Crystals that contain calcium, band gap and effective electron mass

The following 10 crystals that contain calcium are listed with their band gap and effective electron mass, as calculated in GPAW 26.7.0 with r2SCAN. Before these calculations, all structures had been relaxed with PBEsol.

| crystal | band gap (eV) | electron mass (mₑ) |
|---|---|---|
| Ca3P2O8 (R-3m) | 6.330 | 1.466 |
| CaCrO4 (I4_1/amd) | 2.530 | 1.369 |
| CaZnC2O6 (R-3) | 4.766 | 1.045 |
| CaCl2 (Pnnm) | 6.049 | 0.902 |
| CaI2 (Pnnm) | 3.898 | 0.637 |
| KCaZrTaO6 (F-43m) | 3.280 | 0.487 |
| Ca3As2O8 (R-3m) | 4.787 | 0.449 |
| Ca4Te3Se (Pm-3m) | 1.977 | 0.355 |
| KCaZrBiO6 (F-43m) | 2.231 | 0.350 |
| Ca2GaAgTe4 (I-42m) | 1.635 | 0.222 |

Band gap ranges from 1.635 eV for Ca2GaAgTe4 to 6.330 eV for Ca3P2O8. Effective electron mass and band gap tend to rise together: where effective electron mass is larger, band gap is mostly larger. Against the tendency: effective electron mass 1.369 mₑ for CaCrO4 and 0.449 mₑ for Ca3As2O8, band gap 2.530 eV and 4.787 eV. The band gap of CaCrO4 is thus smaller despite its larger effective electron mass.